The mean nearest-neighbour distance and net spin moment per atom of 8 crystals of three elements were calculated with PBE by means of SIESTA 5.4.2. The values are reported in the table below. The mean atomic mass given in the table is not a result of the calculations but follows directly from the formula.

| crystal | mean nearest-neighbour distance (Å) | net moment per atom (μB) | mean atomic mass (u) |
|---|---|---|---|
| CoRhIr2 (C2/m) | 2.6452 | 0.52 | 137 |
| ScFeO3 (R3c) | 1.9710 | 0.99 | 30 |
| Li2IrO3 (C2/m) | 1.8971 | 0.16 | 42 |
| TiVO4 (P-42_1m) | 1.9102 | 0.17 | 27 |
| NiPt2Ru (P4/mmm) | 2.7061 | 0.11 | 137 |
| Co2NiPd (Cmmm) | 2.5449 | 1.16 | 71 |
| CdCoO2 (P4/mmm) | 2.2630 | 0.75 | 51 |
| Cr2CuO4 (I4_1/amd) | 1.9809 | 0.00 | 33 |

The largest mean nearest-neighbour distance in the table is found for NiPt2Ru (2.7061 Å), and the smallest mean nearest-neighbour distance for Li2IrO3 (1.8971 Å). A tendency is seen for the mean atomic mass to increase with the mean nearest-neighbour distance: crystals with a larger mean nearest-neighbour distance mostly show a higher mean atomic mass. An exception is provided by ScFeO3 and Li2IrO3. The mean nearest-neighbour distance is larger for ScFeO3, at 1.9710 Å compared with 1.8971 Å, yet the mean atomic mass of ScFeO3 is lower, at 30 u compared with 42 u.